The table below lists the band gap and formation energy of 12 crystals of space group Cm, calculated with PBE in Quantum ESPRESSO. Unlike the other columns, the mean atomic mass came directly from the composition.

| crystal | mean atomic mass (u) | band gap (eV) | formation energy (eV/atom) |
|---|---|---|---|
| Mg2Zn3CdO6 | 37.76 | 1.1 | -1.734 |
| Zn4SeS3 | 54.58 | 1.7 | -0.780 |
| BaPb3S2O10 | 61.44 | 3.5 | -1.649 |
| Ga4In2As3N3 | 64.61 | 0.0 | -0.072 |
| Ga6SbAs3N2 | 66.07 | 0.0 | -0.051 |
| AlGa3Au2P6 | 67.99 | 0.0 | -0.198 |
| Al8GaInSb10 | 80.90 | 0.7 | -0.164 |
| MnFe4Pd11 | 90.56 | 0.0 | -0.120 |
| Cu4AgPt | 92.86 | 0.0 | -0.010 |
| ZnCd2Te2S | 96.24 | 0.6 | -0.512 |
| Sc2Ge2Te5 | 97.02 | 0.7 | -0.677 |
| Ga3In3Sb5N | 98.04 | 0.0 | -0.022 |

The upper end of the formation energy range was -0.010 eV/atom, for Cu4AgPt. The lower end was -1.734 eV/atom, for Mg2Zn3CdO6. As a rule, where the band gap was larger, the formation energy was lower. The trend did not hold for Al8GaInSb10 compared with ZnCd2Te2S. Although Al8GaInSb10 had the larger band gap (0.7 eV versus 0.6 eV), its formation energy (-0.164 eV/atom) was higher than that of ZnCd2Te2S (-0.512 eV/atom).